In the table, calculated values of the minimum direct gaps are given for 12 crystals that contain nitrogen. The calculations were performed with ABINIT at the PBE level. The mean atomic mass is not a result of the calculations but follows directly from the chemical formula.

```
crystal,minimum direct gap (eV),mean atomic mass (u)
Ga3AlN4 (Cm),2.260,36.5
GaAl3N4 (R-3m),3.622,25.8
AlGaBN3 (P3m1),3.230,24.9
Y2InBN4 (Cm),0.279,44.9
YAl4N5 (R-3m),1.291,26.7
Sc3B5N8 (C2),2.720,18.8
YSc6InN8 (Pmm2),0.356,36.6
Al2GaInN4 (I-42m),1.765,36.8
YAl3N4 (Cmmm),1.737,28.2
Sc2AlN3 (I4/mmm),0.436,26.5
Al2GaInN4 (Pmm2),1.211,36.8
BC2N (Pmm2),1.904,12.2
```

The mean atomic mass and the minimum direct gap are found to change in opposite directions in most cases. Not every pair fits. For Al2GaInN4 (I-42m) the mean atomic mass is 36.8 u and the minimum direct gap is 1.765 eV. For Sc2AlN3 they are 26.5 u and 0.436 eV. The minimum direct gap of Al2GaInN4 (I-42m) is larger, although its mean atomic mass is higher.

A further exception is observed for GaAl3N4 and BC2N: the mean atomic mass of GaAl3N4 is higher (25.8 u against 12.2 u), but its minimum direct gap is larger than that of BC2N (3.622 eV against 1.904 eV). The mean minimum direct gap is 0.903 eV for the 4 crystals that contain indium and 2.150 eV for those that do not.